Crystals that contain phosphorus: calculated formation energy, volume per atom and density

For 12 crystals that contain phosphorus I calculated the formation energy, volume per atom and density with PBEsol, using VASP. The results are in the table.

```
crystal             formation energy (eV/atom)  volume per atom (Å³)  density (g/cm³)
Al3B3PN5 (P3m1)                          −0.80                   9.3             3.18
RuMoP (P-62m)                            −0.30                  13.4             9.39
Li4Zn4P3N (P-43m)                        −0.44                  13.9             3.93
LaRu4P12 (Im-3)                          −0.78                  15.2             5.87
BSbP2 (P-4m2)                             0.15                  17.7             4.57
Ag3SiP7 (P2_1/m)                         −0.07                  18.2             4.72
Al3GaAsP3 (Amm2)                         −0.50                  21.0             3.15
AlGa2AsP2 (Imm2)                         −0.42                  21.0             3.99
Al5SbAs2P2 (I-4m2)                       −0.39                  23.0             3.38
Ga2SbAs2P (I-4m2)                         0.01                  24.8             4.94
La4PSe3 (Pm-3m)                          −1.95                  27.1             6.32
In6Sb5P (Pm)                             −0.07                  33.0             5.58
```

The formation energy ranged from −1.95 eV/atom for La4PSe3 up to 0.15 eV/atom for BSbP2. The volume per atom did not follow the formation energy in any clear way here. For the 4 crystals that contain antimony, the formation energy averaged −0.08 eV/atom, compared with −0.66 eV/atom for the remaining ones.